Point defects in crystals that contain mercury compared by change in volume per atom, distance to the site's neighbours and density of states near the Fermi level

Below are calculated values of change in volume per atom, distance to the site's neighbours and density of states near the Fermi level for 11 point defects in crystals that contain mercury. The calculations used PBEsol in the unnamed code.

| crystal | crystal structure | defect | change in volume (%) | mean distance to neighbours (Å) | DOS within 0.4 eV of the Fermi level (states/eV per atom) |
|---|---|---|---|---|---|
| Ba2CuHgS4 | P4/mmm | Ga-doped, cell of 32 atoms | 1.18 | 2.09 | 0.108 |
| Li4MgHg2Ge | R3m | Al-doped, cell of 32 atoms | −0.28 | 2.80 | 0.239 |
| HgGeSb2 | R3m | S-doped, cell of 28 atoms | −1.30 | 2.85 | 0.349 |
| HgSn2Pb3Se6 | P-1 | Au-doped, cell of 36 atoms | −1.13 | 2.93 | 0.248 |
| AgAuHg2 | Pmm2 | 25% Pd, −1.5% biaxial strain in the (001) plane | −1.71 | 2.94 | 0.317 |
| Ti4HgPbC2 | P-6m2 | Bi-doped, cell of 32 atoms | 0.22 | 3.07 | 0.524 |
| LiHg3 | P6_3/mmc | In-doped, +1.2% biaxial strain in the (0001) plane, cell of 24 atoms | 2.73 | 3.15 | 0.299 |
| Ag5HgSn2 | Pm | 20% Pb | 12.96 | 3.24 | 0.364 |
| Ac4LiHgGe2 | R-3m | Al-doped, cell of 32 atoms | −0.12 | 3.27 | 0.819 |
| CaHg | Cmmm | In-doped, +1% biaxial strain in the (110) plane, cell of 32 atoms | 0.21 | 3.28 | 0.597 |
| KHg2 | Imma | Na-doped, cell of 24 atoms | −2.00 | 3.70 | 0.454 |

The density of states near the Fermi level ranges from 0.108 states/eV per atom for Ga-doped Ba2CuHgS4 to 0.819 states/eV per atom for Al-doped Ac4LiHgGe2. In this table, the density of states near the Fermi level tends to be higher where the distance to the site's neighbours is larger. Compare In-doped LiHg3 with S-doped HgGeSb2. The distance to the site's neighbours of In-doped LiHg3 is larger, at 3.15 Å versus 2.85 Å. Its density of states near the Fermi level, at 0.299 states/eV per atom versus 0.349 states/eV per atom, is lower all the same.